Table of distance to the site's neighbours, density of states near the Fermi level and change in volume per atom for point defects in crystals that contain tantalum

For each of the 8 point defects in crystals that contain tantalum below, the distance to the site's neighbours, density of states near the Fermi level and change in volume per atom were calculated with PBE, using Quantum ESPRESSO 7.5.

| crystal | crystal structure | defect | mean distance to neighbours (Å) | DOS within 0.4 eV of the Fermi level (states/eV per atom) | change in volume (%) |
|---|---|---|---|---|---|
| Ti3Ta3Al2C4 | P3m1 | 11.1% Hf | 2.257 | 0.3 | 1.1 |
| TaMoN | P4/nmm | 25% W | 2.214 | 0.3 | -0.8 |
| Ta3AlC2 | P6_3/mmc | 16.7% W | 2.192 | 0.3 | -0.8 |
| TaB2 | P6/mmm | 25% Nb | 2.445 | 0.3 | 0.2 |
| ZrHfTa2Si4 | Pmm2 | 25% Nb, +2% biaxial strain in the (001) plane | 2.882 | 0.5 | -0.2 |
| ScTaMo4 | F-43m | Pb-doped, cell of 24 atoms | 3.183 | 0.7 | 1.1 |
| TaMo | Cmmm | 25% Fe | 2.774 | 0.8 | -2.8 |
| TaCr2 | cubic Laves | 12.5% Ti | 2.891 | 0.9 | -0.4 |

With nearly identical distance to the site's neighbours (2.882 Å for ZrHfTa2Si4 with 25% Nb, 2.891 Å for TaCr2 with 12.5% Ti), the two crystals still show a clear difference in density of states near the Fermi level: 0.5 states/eV per atom and 0.9 states/eV per atom respectively. As a rule, though not always, a larger distance to the site's neighbours comes with a higher density of states near the Fermi level. The tendency does not hold for ZrHfTa2Si4 with 25% Nb and TaMo with 25% Fe. Although ZrHfTa2Si4 with 25% Nb has a larger distance to the site's neighbours (2.882 Å, against 2.774 Å for TaMo with 25% Fe), its density of states near the Fermi level of 0.5 states/eV per atom is lower than the 0.8 states/eV per atom of TaMo with 25% Fe.